## Overview of mean nearest-neighbour distance and effective hole mass in crystals of space group P-43m

This page collects the mean nearest-neighbour distance and effective hole mass of 12 crystals of space group P-43m, as calculated with r2SCAN in VASP.

```
crystal      mean nearest-neighbour distance (Å)  hole mass (mₑ)
Na5Ag3Se4                                   2.82            0.39
Ti4PdPt3Sn4                                 2.66            0.73
Ta4Fe4Bi3Sb                                 2.59            0.93
Al4Sb3As                                    2.57            0.21
ZrTi3Co4Sb4                                 2.55            1.22
Al4Sb3P                                     2.52            0.22
CaYCu3S4                                    2.52            1.18
Ga3AlAs4                                    2.45            0.16
Cu4ICl3                                     2.37            0.85
Be4Te3Se                                    2.35            0.30
TaCu3S4                                     2.33            0.82
ScB3N4                                      1.70            1.61
```

The table shows no clear relationship between the effective hole mass and the mean nearest-neighbour distance. The mean nearest-neighbour distance is largest for Na5Ag3Se4 and smallest for ScB3N4, at 2.82 Å and 1.70 Å respectively.

Whether all of these crystals can be made is not something these calculations show. Some of them have only ever been modelled.